Computed mean nearest-neighbour distance and effective electron mass for a set of crystals that contain oxygen

All entries in the table below, the mean nearest-neighbour distance and effective electron mass of 7 crystals that contain oxygen, are results of calculations with r2SCAN performed in VASP.

| crystal | structure | mean nearest-neighbour distance (Å) | electron mass (mₑ) |
|---|---|---|---|
| KHf2AsO6 | Amm2 | 2.0427 | 1.2 |
| TiRuO3 | R-3 | 1.9920 | 1.1 |
| SnSiO4 | R3m | 1.7029 | 0.6 |
| BaSrZrSnO6 | I-4 | 2.2026 | 0.5 |
| GeO2 | I-42d | 1.7482 | 0.5 |
| LaInO3 | Pnma | 2.2114 | 0.5 |
| Al3In3WO12 | R3 | 1.9154 | 0.4 |

In this set, no crystal exceeds LaInO3 in mean nearest-neighbour distance (2.2114 Å), and none falls below SnSiO4 (1.7029 Å). The effective electron mass does not follow the mean nearest-neighbour distance in any recognisable way across this set. Not every crystal considered here need be one that can be made. Some exist only on paper, and calculations of this kind cannot settle the question.